Results for potassium vacancies: outward shift of the neighbours, defect formation energy and maximum shift of a host atom

The table lists 18 potassium vacancies with their outward shift of the neighbours, defect formation energy and maximum shift of a host atom. All values were calculated with PBEsol in VASP 6.6.1.

| crystal | crystal structure | defect | mean outward shift of neighbours (Å) | defect formation energy (eV) | max. shift of a host atom (Å) |
|---|---|---|---|---|---|
| KMgBi | P4/nmm | K vacancy, cell of 23 atoms | −0.026 | 1.7 | 0.11 |
| KCSN | Pbcm | K vacancy, cell of 31 atoms | 0.235 | 3.9 | 0.28 |
| KPd2O3 | R-3m | K vacancy, cell of 23 atoms | 0.051 | 2.6 | 0.07 |
| RbKSn2O3 | R-3m | K vacancy, cell of 27 atoms | 0.174 | 2.6 | 0.17 |
| K3TaNb2O9 | Amm2 | K vacancy (site 2 of 2), cell of 29 atoms | 0.026 | 4.5 | 0.04 |
| KCl | rock salt | K vacancy, cell of 31 atoms | 0.110 | 5.3 | 0.11 |
| KCu4Se3 | P4/mmm | K vacancy, cell of 31 atoms | 0.000 | 2.2 | 0.02 |
| KHg2 | Imma | K vacancy, cell of 23 atoms | −0.042 | 1.3 | 0.09 |
| KNbO3 | Amm2 | K vacancy, cell of 29 atoms | 0.027 | 4.5 | 0.04 |
| K3TaO8 | I-42m | K vacancy (4-fold site), cell of 23 atoms | 0.027 | 4.0 | 0.12 |
| KNi2Se2 | I4/mmm | K vacancy, cell of 24 atoms | −0.015 | 1.7 | 0.10 |
| K4NaCl5 | Immm | K vacancy (site 2 of 2), cell of 29 atoms | 0.147 | 5.3 | 0.19 |
| KGa3 | I-4m2 | K vacancy (19-fold site), cell of 23 atoms | −0.071 | 1.0 | 0.68 |
| KSnAs | P6_3mc | K vacancy, cell of 23 atoms | −0.003 | 1.7 | 0.06 |
| KCdSb | P4/nmm | K vacancy, cell of 23 atoms | −0.030 | 1.6 | 0.09 |
| KNaI2 | R-3m | K vacancy, cell of 27 atoms | 0.057 | 4.1 | 0.09 |
| KHgAs | P6_3/mmc | K vacancy, cell of 23 atoms | −0.015 | 2.2 | 0.11 |
| K2PdH4 | I4/mmm | K vacancy, cell of 34 atoms | 0.015 | 1.2 | 0.12 |

In general, a larger outward shift of the neighbours goes with a higher defect formation energy. The K vacancy in RbKSn2O3 and the K vacancy in K3TaNb2O9 break the tendency. With 0.174 Å, the K vacancy in RbKSn2O3 has a larger outward shift of the neighbours than the K vacancy in K3TaNb2O9, which has 0.026 Å. Yet the defect formation energy of the K vacancy in RbKSn2O3, 2.6 eV, is lower than that of the K vacancy in K3TaNb2O9, 4.5 eV. Likewise, the K vacancy in K2PdH4 and the K vacancy in KMgBi run against the tendency. For the K vacancy in K2PdH4, the outward shift of the neighbours is 0.015 Å and the defect formation energy is 1.2 eV. For the K vacancy in KMgBi, the values are −0.026 Å and 1.7 eV. So the K vacancy in K2PdH4 has the larger outward shift of the neighbours but the lower defect formation energy.

The defects are neutral. Their energies are for atoms exchanged with the pure elements.